Computed ionisation energy, electron affinity and minimum direct gap of films that contain aluminium

The following ionisation energy, electron affinity and minimum direct gap of 18 films that contain aluminium were calculated with GPAW at the PBE level.

| crystal | crystal structure | film | ionisation energy (eV) | electron affinity (eV) | minimum direct gap (eV) |
|---|---|---|---|---|---|
| TaAlO4(110) | I4_1md | 9.2 Å | 7.95 | 5.1 | 2.829 |
| Sc2AlN3(001) | – | 14 Å, Al at the surface | 5.32 | 5.1 | 0.245 |
| Al2GaAs2P(100) | I-4m2 | 6.0 Å | 5.20 | 4.9 | 0.630 |
| Al4GeO8(001) | C2/m | 15.2 Å | 6.59 | 4.7 | 1.914 |
| Al5B5As8P2(11-20) | – | 9 Å, P at the surface | 4.98 | 4.6 | 0.800 |
| Al4As3P(010) | Cm | 8.0 Å | 5.46 | 4.2 | 1.489 |
| LiAlS2(11-20) | R3m | 5.7 Å | 6.11 | 4.1 | 2.050 |
| Al2GaSbAs2(010) | Cm | 8.4 Å | 5.08 | 4.0 | 1.228 |
| AlInAsP(11-20) | R3m | 12.4 Å | 5.11 | 4.0 | 1.200 |
| GaAlP2(11-20) | P3m1 | 7.7 Å | 5.73 | 3.9 | 1.966 |
| AlGa2N3(010) | Imm2 | 14.3 Å | 5.86 | 3.8 | 2.108 |
| Ga3AlAs4(010) | Cm | 8.1 Å | 5.28 | 3.8 | 1.543 |
| AlSb(10-10) | wurtzite | 7.6 Å | 4.92 | 3.8 | 1.169 |
| AlIn2Sb3(100) | I-4m2 | 4.6 Å | 4.86 | 3.8 | 1.049 |
| Al4GaAs5(100) | Imm2 | 4.1 Å | 5.55 | 3.6 | 1.902 |
| CaAl2GaAs(11-20) | P3m1 | 4.2 Å | 4.20 | 3.6 | 0.758 |
| AlB2N3(100) | Imm2 | 6.8 Å | 5.52 | 3.3 | 2.456 |
| AlBN2(11-20) | P3m1 | 8.6 Å | 5.13 | 2.4 | 2.692 |

The ionisation energy of TaAlO4(110), 7.95 eV, is the highest ionisation energy listed, while that of CaAl2GaAs(11-20), 4.20 eV, is the lowest ionisation energy. The minimum direct gap tends to follow the ionisation energy: a higher ionisation energy usually comes with a larger minimum direct gap. The tendency does not hold for Al4GaAs5(100) and AlBN2(11-20). With a higher ionisation energy (5.55 eV against 5.13 eV), Al4GaAs5(100) still has a smaller minimum direct gap (1.902 eV against 2.692 eV). The same deviation occurs for Sc2AlN3(001) and Al2GaSbAs2(010). With an ionisation energy of 5.32 eV against 5.08 eV, Sc2AlN3(001) has the higher ionisation energy, while its minimum direct gap (0.245 eV) is smaller than that of Al2GaSbAs2(010) (1.228 eV). The ionisation energy barely separates AlInAsP(11-20) (5.11 eV) from AlBN2(11-20) (5.13 eV). The minimum direct gap does: 1.200 eV against 2.692 eV.